Calculated maximum shift of a host atom, outward shift of the neighbours and defect formation energy for a set of point defects in crystals that contain nitrogen

The table below gives the maximum shift of a host atom, outward shift of the neighbours and defect formation energy of 12 point defects in crystals that contain nitrogen, all calculated with PET-OMat-S in UPET 0.3.1.

| crystal | crystal structure | defect | max. shift of a host atom (Å) | mean outward shift of neighbours (Å) | defect formation energy (eV) |
|---|---|---|---|---|---|
| ScCu2N2Cl | P-6m2 | Cl-on-N antisite, cell of 24 atoms | 0.457 | 0.283 | -2.0 |
| Al5InN6 | P2/m | Al vacancy (site 2 of 3), cell of 23 atoms | 0.219 | 0.135 | 6.7 |
| NaFeN | Cmc2_1 | Fe vacancy, −1% biaxial strain in the (10-10) plane, cell of 23 atoms | 0.393 | 0.105 | 1.2 |
| Zr3NbN4 | I4/mmm | Zr vacancy (site 3 of 3), cell of 31 atoms | 0.117 | 0.056 | 2.8 |
| ZrTiN2 | R-3m | Zr-on-Ti antisite, cell of 32 atoms | 0.061 | 0.056 | 0.0 |
| Ti5Nb2N7 | C2/m | N vacancy (site 1 of 4), cell of 41 atoms | 0.076 | 0.049 | 2.1 |
| GaInAsN | R3m | As-on-In antisite, cell of 28 atoms | 0.126 | 0.026 | 2.1 |
| Nb3CN2 | P-6m2 | C vacancy, cell of 23 atoms | 0.025 | 0.025 | 2.1 |
| Ti2CN | R-3m | C-on-N antisite, +1.5% biaxial strain in the (0001) plane, cell of 28 atoms | 0.011 | -0.007 | 1.8 |
| GaIn5N6 | P3m1 | N vacancy (site 1 of 6), cell of 35 atoms | 0.121 | -0.053 | 1.3 |
| AlGa3AsN3 | P3m1 | Ga vacancy (next to 3 N), cell of 31 atoms | 2.153 | -0.084 | 0.2 |
| HfTiBN | R3m | Ti vacancy, cell of 27 atoms | 0.912 | -0.356 | 4.4 |

The outward shift of the neighbours ranges from -0.356 Å for the Ti vacancy in HfTiBN to 0.283 Å for the Cl-on-N antisite in ScCu2N2Cl. In this table the outward shift of the neighbours and the defect formation energy show no clear relation.

Defect energies are for neutral defects, with atoms exchanged with the pure elements.